### Debye temperature, elastic constant C12 and density in a set of crystals of space group R-3m that contain fluorine

Listed here are 9 crystals of space group R-3m that contain fluorine together with their Debye temperature, elastic constant C12 and density, each value having been calculated at the PBEsol level in VASP.

<table>
<tr><th>crystal</th><th>elastic Debye temperature (K)</th><th>C12 (GPa)</th><th>density (g/cm³)</th></tr>
<tr><td>BaCdF4</td><td>216.9</td><td>76.29</td><td>5.548</td></tr>
<tr><td>CsLuF4</td><td>269.4</td><td>49.62</td><td>6.229</td></tr>
<tr><td>SrPbF4</td><td>281.7</td><td>55.65</td><td>6.211</td></tr>
<tr><td>BaSnF6</td><td>283.8</td><td>44.90</td><td>5.130</td></tr>
<tr><td>RbLuF4</td><td>296.8</td><td>52.49</td><td>5.874</td></tr>
<tr><td>BaSrF4</td><td>315.6</td><td>49.11</td><td>4.735</td></tr>
<tr><td>BaGeF6</td><td>320.6</td><td>42.72</td><td>4.917</td></tr>
<tr><td>KLuF4</td><td>329.7</td><td>53.69</td><td>5.398</td></tr>
<tr><td>BaTiF6</td><td>331.2</td><td>44.15</td><td>4.413</td></tr>
</table>

As a rule, those crystals whose Debye temperature is higher have a density that is lower. Not every crystal fits. SrPbF4 has a higher Debye temperature than BaCdF4 (281.7 K against 216.9 K), but a higher density (6.211 g/cm³ against 5.548 g/cm³).